**Calculated heat capacity at 300 K and minimum optical phonon frequency of crystals that contain hydrogen**

Below, 7 crystals that contain hydrogen are listed together with their heat capacity at 300 K and minimum optical phonon frequency. All values were computed in Quantum ESPRESSO 7.5 with LDA.

| crystal | structure | isobaric heat capacity at 300 K (J/(K·mol of atoms)) | min. optical phonon at Γ (cm⁻¹) |
|---|---|---|---|
| MgH2 | rutile | 11.94 | 183.9 |
| CaH2 | fluorite | 12.70 | 729.8 |
| LaH2 | fluorite | 12.52 | 858.1 |
| ScH2 | fluorite | 9.94 | 1051.7 |
| NbH2 | fluorite | 9.51 | 1136.1 |
| TiH2 | I4/mmm | 9.10 | 1175.2 |
| VH2 | fluorite | 8.92 | 1236.7 |

Heat capacity at 300 K and minimum optical phonon frequency are negatively correlated in this set: crystals whose heat capacity at 300 K is higher mostly have a lower minimum optical phonon frequency. One exception concerns CaH2 and MgH2. The heat capacity at 300 K is higher for CaH2 (12.70 J/(K·mol of atoms)) than for MgH2 (11.94 J/(K·mol of atoms)), whereas the minimum optical phonon frequency is higher for CaH2 (729.8 cm⁻¹) than for MgH2 (183.9 cm⁻¹). The highest heat capacity at 300 K in the table belongs to CaH2 (12.70 J/(K·mol of atoms)), the lowest heat capacity at 300 K to VH2 (8.92 J/(K·mol of atoms)).